Calculated mean nearest-neighbour distance and density of crystals that contain boron

We start with 10 crystals that contain boron. Their mean nearest-neighbour distance and density were calculated with GFN1-xTB in tblite, and the table shows the results. Do not mistake the mean atomic mass for a computed property, because it comes straight from the formula of each crystal.

```
crystal            mean atomic mass (u)  mean nearest-neighbour distance (Å)  density (g/cm³)
AlB3P2N2 (P2_1/m)                 18.67                                 1.74             2.39
BAs (rock salt)                   42.87                                 2.26             6.19
AlB5P3N3 (P3m1)                   18.00                                 1.77             3.06
InB3P4 (P-43m)                    33.89                                 2.13             3.62
Al5B2P7 (Imm2)                    26.67                                 2.23             2.38
AlB3PN3 (Pmm2)                    16.55                                 1.56             2.34
GaB3As4 (R3m)                     50.23                                 2.10             5.39
Al4BP5 (Cm)                       27.36                                 2.26             2.34
GaB3P2N2 (Imm2)                   24.01                                 1.73             2.84
AlB3P4 (Cm)                       22.91                                 2.04             2.67
```

A larger mean nearest-neighbour distance and a higher mean atomic mass tend to go together in these crystals, even if not every crystal fits the pattern. Look at Al4BP5 and GaB3As4 to see that the rule is not strict: Al4BP5 has a larger mean nearest-neighbour distance (2.26 Å against 2.10 Å), but a lower mean atomic mass (27.36 u against 50.23 u). Another exception is found with AlB5P3N3 and GaB3P2N2. AlB5P3N3 has the larger mean nearest-neighbour distance of the two (1.77 Å against 1.73 Å), yet its mean atomic mass is lower than that of GaB3P2N2 (18.00 u against 24.01 u).